What follows is a table of 8 crystals that contain magnesium, each given with its Poisson's ratio, linear thermal expansion coefficient at 300 K and heat capacity at 300 K. None of these figures was measured: they come from calculations with PET-OMAD-S, carried out in UPET.

```
crystal               Poisson's ratio  linear thermal expansion at 300 K (×10⁻⁶/K)  isobaric heat capacity at 300 K (J/(K·mol of atoms))
Mg2HfB6 (R-3m)                  0.169                                         7.67                                                  16.4
LiMgP (half-Heusler)            0.189                                        15.59                                                  21.9
Mg8GePb3 (Pm-3m)                0.197                                        16.42                                                  24.1
CaMgS2 (P4/mmm)                 0.229                                        17.89                                                  23.7
Mg4Cu4SnSb3 (P-43m)             0.259                                        17.74                                                  24.3
MgPbTeSe (R3m)                  0.280                                        18.27                                                  25.0
MgSc (CsCl type)                0.289                                        16.02                                                  23.8
Mg2Cd (Cmcm)                    0.321                                        29.69                                                  25.1
```

The spread in Poisson's ratio is bounded by Mg2HfB6, at 0.169, and Mg2Cd, at 0.321. A higher Poisson's ratio usually goes along with a higher heat capacity at 300 K, although the pattern is not strict. The trend fails for MgSc against Mg4Cu4SnSb3: MgSc leads in Poisson's ratio (0.289 against 0.259), but its heat capacity at 300 K is lower (23.8 J/(K·mol of atoms) against 24.3 J/(K·mol of atoms)).